For 16 crystals that contain magnesium, the minimum direct gaps were computed with GLLB-SC in GPAW, and the results appear in the table. Before these calculations, the crystal structures had been relaxed with PBEsol. Unlike the other columns, the mean atomic mass required no calculation beyond the formula.

<table>
<tr><th>crystal</th><th>minimum direct gap (eV)</th><th>mean atomic mass (u)</th></tr>
<tr><td>Mg2P2O7 (C2/m)</td><td>9.598</td><td>20.23</td></tr>
<tr><td>Mg5ZnO6 (Cmmm)</td><td>6.065</td><td>23.57</td></tr>
<tr><td>KMgF3 (cubic perovskite)</td><td>13.244</td><td>24.08</td></tr>
<tr><td>Mg2TiO4 (Imma)</td><td>5.005</td><td>22.92</td></tr>
<tr><td>MgZnTe2 (P6_3mc)</td><td>2.252</td><td>86.22</td></tr>
<tr><td>MgAlGaO4 (Imma)</td><td>6.948</td><td>26.43</td></tr>
<tr><td>MgCd2S3 (I-4m2)</td><td>3.341</td><td>57.55</td></tr>
<tr><td>Mg3As2 (Pn-3m)</td><td>2.116</td><td>44.55</td></tr>
<tr><td>MgHf2CdO6 (R3)</td><td>6.334</td><td>58.97</td></tr>
<tr><td>Mg2NCl (R-3m)</td><td>4.867</td><td>24.52</td></tr>
<tr><td>Mg2AlTlCl8 (Cmmm)</td><td>6.585</td><td>46.96</td></tr>
<tr><td>Mg3ZnF8 (Cmmm)</td><td>10.088</td><td>24.19</td></tr>
<tr><td>MgScSe2I (I-4m2)</td><td>3.782</td><td>70.82</td></tr>
<tr><td>LiMgBi (half-Heusler)</td><td>1.482</td><td>80.08</td></tr>
<tr><td>Mg2Zn4Te3S3 (P3m1)</td><td>1.448</td><td>65.76</td></tr>
<tr><td>Mg3Cd3Se2S4 (Cm)</td><td>1.615</td><td>58.03</td></tr>
</table>

Broadly, the crystals with the higher mean atomic masses were those with the smaller minimum direct gaps. One exception was MgAlGaO4 compared with Mg2TiO4. Its mean atomic mass was higher, at 26.43 u versus 22.92 u, but its minimum direct gap, at 6.948 eV, was larger than the 5.005 eV of Mg2TiO4. Among these crystals, KMgF3 had the largest minimum direct gap, at 13.244 eV, and Mg2Zn4Te3S3 the smallest, at 1.448 eV. These results did not reveal which crystals could be made in practice. Some of them existed only on paper.